The data set contains 7 crystals of two elements. For each, the mean nearest-neighbour distance and maximum zone-centre phonon frequency without LO shift were calculated with SevenNet-0, using SevenNet 0.13.0.

| crystal | mean nearest-neighbour distance (Å) | max. phonon at Γ, no LO shift (cm⁻¹) |
|---|---|---|
| Al2Fe5 (R-3m) | 2.45 | 372.62 |
| Al2Ru (I4/mmm) | 2.60 | 343.22 |
| Fe5Ni3 (C222) | 2.49 | 281.05 |
| AlAg (WC type) | 2.79 | 247.41 |
| YSe (rock salt) | 2.89 | 178.24 |
| FeRu (CsCl type) | 2.57 | 165.01 |
| Zr3Hf (P-6m2) | 3.19 | 101.25 |

In general, a higher maximum zone-centre phonon frequency without LO shift is accompanied by a smaller mean nearest-neighbour distance, with some exceptions. The tendency does not hold for AlAg and FeRu. Although the maximum zone-centre phonon frequency without LO shift of AlAg is higher (247.41 cm⁻¹ compared with 165.01 cm⁻¹), its mean nearest-neighbour distance, 2.79 Å, is larger than that of FeRu, 2.57 Å. Of the crystals listed, Zr3Hf has the largest mean nearest-neighbour distance (3.19 Å) and Al2Fe5 the smallest (2.45 Å).